# How sulfur interstitials differ in maximum gap near the Fermi level and maximum shift of a host atom

The table below lists the maximum gap near the Fermi level and maximum shift of a host atom of 11 sulfur interstitials, all calculated with GFN1-xTB in tblite.

```
crystal	crystal structure	defect	max. gap near the Fermi level (eV)	max. shift of a host atom (Å)
WMoSe2S2	P-6m2	S interstitial, cell of 25 atoms	0.802	0.646
Mo2SeS3	P3m1	S interstitial, cell of 25 atoms	0.540	0.717
W2SeS3	P3m1	S interstitial, cell of 25 atoms	0.928	0.743
WS2	P6_3/mmc	S interstitial, cell of 25 atoms	1.091	0.792
WMoS4	P-6m2	S interstitial, −3% biaxial strain in the (0001) plane, cell of 25 atoms	0.840	0.799
TiS2	Fd-3m	S interstitial, cell of 25 atoms	0.385	1.100
MoSeS	P6_3mc	S interstitial, +1.5% biaxial strain in the (0001) plane, cell of 25 atoms	0.551	1.143
W2Mo2Se7S	P3m1	S interstitial, cell of 37 atoms	0.319	1.446
WSeS	P-6m2	S interstitial, cell of 25 atoms	0.584	1.452
W4Se7S	P3m1	S interstitial, cell of 37 atoms	0.596	1.500
W4SeS7	P3m1	S interstitial, cell of 49 atoms	1.108	1.516
```

Set side by side, the maximum shifts of a host atom and maximum gaps near the Fermi level in the table do not follow each other in any obvious way. The 8 crystals that contain tungsten have a mean maximum gap near the Fermi level of 0.783 eV, the others one of 0.492 eV. The S interstitial in W4SeS7 tops the list for maximum gap near the Fermi level with 1.108 eV, while the S interstitial in W2Mo2Se7S comes last with 0.319 eV. Take the S interstitial in W4Se7S and the S interstitial in W4SeS7. Their maximum shifts of a host atom almost coincide at 1.500 Å and 1.516 Å, but their maximum gaps near the Fermi level, 0.596 eV and 1.108 eV, are clearly apart.